Formation energy and estimated Vickers hardness of crystals of space group I-4m2 that contain phosphorus

All values below are calculated results, not measurements: formation energy and estimated Vickers hardness of 17 crystals of space group I-4m2 that contain phosphorus, obtained with LDA using CP2K.

```
crystal	formation energy (eV/atom)	estimated Vickers hardness (GPa)
AlIn2Sb2P	-0.1484	4
GaIn2Sb2P	-0.1290	4
In3As2P	-0.2072	4
AlIn2AsP2	-0.3313	5
GaIn2AsP2	-0.2502	5
Al2InSbP2	-0.3107	6
Al2InAs2P	-0.4195	6
Ga2InAs2P	-0.2869	6
Al2InAsP2	-0.4434	6
Al3As2P	-0.5389	7
Al2GaAs2P	-0.4803	7
Al5As2P3	-0.5752	7
Al3AsP2	-0.5850	7
Al2InP2N	-0.5730	7
AlGa2P3	-0.4971	8
Al2BAs2P	-0.2289	9
B3PN2	-0.7988	40
```

As estimated Vickers hardness goes up, formation energy mostly goes down: entries with a higher estimated Vickers hardness usually show a lower formation energy. The tendency breaks for Al2BAs2P and Al2InAsP2. Although the estimated Vickers hardness of Al2BAs2P (9 GPa) is higher than that of Al2InAsP2 (6 GPa), the formation energy of Al2BAs2P (−0.2289 eV/atom) is higher than that of Al2InAsP2 (−0.4434 eV/atom). The highest formation energy in the table belongs to GaIn2Sb2P (−0.1290 eV/atom), the lowest to B3PN2 (−0.7988 eV/atom).